Worked example: transverse speed of sound, elastic constant C11 and maximum atomic spin moment of crystals with the Heusler structure

The table below lists the transverse speed of sound, elastic constant C11 and maximum atomic spin moment of 16 crystals with the Heusler structure, all calculated with PBEsol in VASP.

```
crystal  transverse speed of sound (km/s)  C11 (GPa)  max. spin moment of an atom (μB)
LuMnRh2                               2.2        231                             3.682
MnCo2Sb                               2.8        237                             3.404
MnRu2Sn                               3.0        312                             3.069
FeRu2Sn                               3.0        319                             3.069
MnCo2Si                               3.9        351                             2.932
GaFeCo2                               3.3        285                             2.721
MnGaCo2                               3.3        278                             2.679
CoRu2Sn                               2.6        280                             1.802
TaFe2W                                2.0        318                             1.404
ZrCo2Sn                               3.0        262                             1.045
VCo2Sn                                2.8        248                             1.015
CrAlFe2                               4.1        381                             0.973
Ti2VPt                                2.7        290                             0.824
TiTaFe2                               2.7        342                             0.613
ZrGaCo2                               3.0        263                             0.560
AlFe2Mo                               3.0        292                             0.441
```

In this set, no crystal has a maximum atomic spin moment above that of LuMnRh2 (3.682 μB), and none has one below that of AlFe2Mo (0.441 μB). For this set, the maximum atomic spin moment and the elastic constant C11 appear to be unrelated.